## Elastic constant C33 and transverse speed of sound of crystals that contain zinc

Calculations with Stillinger-Weber in LAMMPS give the elastic constant C33 and transverse speed of sound of the 13 crystals that contain zinc listed here.

```
crystal             C33 (GPa)  transverse speed of sound (km/s)
Zn3CdSeS3 (R3m)           141                             2.839
Zn6TeSe2S3 (P3m1)         135                             2.736
Zn5HgSe2S4 (P3m1)         133                             2.373
Zn2Hg2SeS3 (R3m)          126                             2.107
Zn5HgS6 (P3m1)            120                             2.171
Zn5HgTe3S3 (P3m1)         115                             2.408
ZnS (R3m)                 112                             2.329
Zn2TeSe (I-42d)           109                             2.418
Zn5CdTe3Se3 (P3m1)        103                             2.240
Zn6Te5Se (P31m)            94                             2.048
ZnCd4Te4Se (R3m)           78                             1.929
HgZnTe2 (P3m1)             69                             1.563
HgZnTe2 (P6_3mc)           69                             1.562
```

Of the crystals in the table, Zn3CdSeS3 has the highest transverse speed of sound at 2.839 km/s, and HgZnTe2 (P6_3mc) has the lowest, at 1.562 km/s. Crystals with a higher elastic constant C33 tend to have a higher transverse speed of sound as well.

One counterexample is Zn2Hg2SeS3, whose elastic constant C33 of 126 GPa is higher than that of Zn2TeSe (109 GPa), although its transverse speed of sound, 2.107 km/s, is lower than the 2.418 km/s of Zn2TeSe. Zn5HgS6 is another exception: it has the higher elastic constant C33 (120 GPa against 112 GPa for ZnS), yet its transverse speed of sound is lower, at 2.171 km/s compared with 2.329 km/s. Taking the 7 crystals that contain sulfur as a group, their mean transverse speed of sound is 2.423 km/s. The remaining crystals average 1.960 km/s.